**A table of minimum direct gaps for crystals of space group I4/mmm**

For 15 crystals of space group I4/mmm, the following table gives the minimum direct gaps as calculated with GLLB-SC in GPAW. The crystal structures had been relaxed beforehand with PBE. The mean atomic mass is not a result of the calculations. It follows directly from the formula.

| crystal | minimum direct gap (eV) | mean atomic mass (u) |
|---|---|---|
| Pb3SeS2 | 1.1 | 127.45 |
| Bi2SeO2 | 2.4 | 105.79 |
| Cs2InCuBr6 | 2.1 | 92.36 |
| Ba2PbO4 | 3.0 | 77.98 |
| Cd3Br4F2 | 3.3 | 77.20 |
| Cs2CdCl4 | 5.8 | 74.29 |
| Ba2HfO4 | 6.5 | 73.88 |
| Ta2O5 | 3.7 | 63.13 |
| Ba2ZrO4 | 6.0 | 61.41 |
| Cd2PbF6 | 5.5 | 60.67 |
| BaO2 | 5.6 | 56.44 |
| Na2HgO2 | 4.0 | 55.71 |
| Zr2HfO6 | 6.3 | 50.77 |
| LiCuO | 3.1 | 28.83 |
| Mg2SiO4 | 7.6 | 20.10 |

A larger minimum direct gap mostly goes with a lower mean atomic mass in this table, although the trend is not strict. Ba2HfO4 goes against this: its minimum direct gap is larger than that of LiCuO (6.5 eV against 3.1 eV), yet its mean atomic mass is higher (73.88 u against 28.83 u). No crystal here goes above the minimum direct gap of Mg2SiO4, which is 7.6 eV, or below that of Pb3SeS2, which is 1.1 eV.